Calculated maximum gap near the Fermi level, maximum atomic spin moment and change in volume per atom for zirconium-doped crystals

VASP was used with r2SCAN to calculate maximum gap near the Fermi level, maximum atomic spin moment and change in volume per atom. The calculations cover 9 zirconium-doped crystals. The table below gives the results.

```
crystal    crystal structure                      defect  max. gap near the Fermi level (eV)  max. spin moment of an atom (μB)  change in volume (%)
ScTaO4                  P2/c  Zr-doped, cell of 24 atoms                                4.43                             0.188                  0.99
YScF6                  Fm-3m  Zr-doped, cell of 32 atoms                                6.96                             0.561                 −1.06
Ta2O5                   Pbam  Zr-doped, cell of 28 atoms                                3.34                             0.181                  8.55
LuScTa2O8                 P2  Zr-doped, cell of 24 atoms                                4.54                             0.136                  1.48
Cs2NaYF6               Fm-3m  Zr-doped, cell of 40 atoms                                7.36                             0.750                 −0.63
KLiNb2O6                  C2  Zr-doped, cell of 30 atoms                                2.57                             0.431                  3.28
LaYTa2O8                  C2  Zr-doped, cell of 24 atoms                                4.43                             0.200                  0.86
Na3BiO4                 P2/c  Zr-doped, cell of 32 atoms                                2.30                             0.397                 −0.01
MgScSe2I               I-4m2  Zr-doped, cell of 25 atoms                                1.76                             0.590                  0.59
```

The change in volume per atom is largest for Zr-doped Ta2O5 (8.55 %) and smallest for Zr-doped YScF6 (−1.06 %). The maximum atomic spin moment and the change in volume per atom mostly move in opposite directions. Where the maximum atomic spin moment is larger, the change in volume per atom is usually smaller. The tendency does not hold for every pair. For Zr-doped KLiNb2O6, the maximum atomic spin moment is larger than for Zr-doped ScTaO4 (0.431 μB and 0.188 μB), but the change in volume per atom is larger (3.28 % and 0.99 %). Of the crystals in the table, 6 contain oxygen. Their mean change in volume per atom is 2.52 %. For the rest the mean is −0.37 %.